I ran MACE-MPA-0+D3(BJ) calculations in MACE for 19 point defects in crystals that contain gallium and collected their change in volume per atom and distance to the site's neighbours in the table below.

| crystal | crystal structure | defect | change in volume (%) | mean distance to neighbours (Å) |
|---|---|---|---|---|
| Sc2GaInO6 | R3 | Cd-doped, cell of 40 atoms | 2.868 | 2.27 |
| ScAlGaN3 | P3m1 | Cd-doped, cell of 36 atoms | 2.360 | 2.22 |
| GaCuSe2 | I-42d | Sn-doped, cell of 32 atoms | 1.510 | 2.62 |
| Ga3Te2Se | C2/m | Cd-doped, cell of 36 atoms | 1.437 | 2.72 |
| Al2GaN3 | I4/mmm | C-doped, cell of 30 atoms | 1.278 | 2.05 |
| Ga2Se3 | I4_1md | Bi-doped, cell of 40 atoms | 1.003 | 2.77 |
| GaIn2N3 | P3m1 | 25% Cd | 0.976 | 2.21 |
| GaIn3S4 | P3m1 | Pb-doped, cell of 32 atoms | 0.590 | 2.69 |
| GaN | wurtzite | C-doped, cell of 36 atoms | 0.491 | 1.94 |
| Ga4Se3S | P3m1 | 6.25% Zn, +2% biaxial strain in the (0001) plane | -0.031 | 2.44 |
| GaInTe2 | P-6m2 | Hg-doped, cell of 32 atoms | -0.157 | 2.85 |
| Ga3InTeSe3 | P3m1 | P-doped, cell of 32 atoms | -0.310 | 2.48 |
| ScAl2Ga3N6 | P3m1 | Ge-doped, cell of 36 atoms | -0.341 | 1.88 |
| Ga3InSb2As2 | P3m1 | Be-doped, +1.6% biaxial strain in the (0001) plane, cell of 32 atoms | -0.743 | 2.48 |
| GaIn3O6 | R3 | Al-doped, cell of 40 atoms | -0.865 | 1.97 |
| GaAlAs2 | P3m1 | Be-doped, cell of 36 atoms | -0.870 | 2.30 |
| Ga3InTe2Se2 | P3m1 | 16.7% Si | -0.959 | 2.57 |
| GaAlSb2 | R3m | Si-doped, cell of 28 atoms | -1.837 | 2.43 |
| GaSe | P-6m2 | 6.25% Ir | -4.396 | 2.45 |

Knowing the distance to the site's neighbours of a crystal in this set tells me little about its change in volume per atom.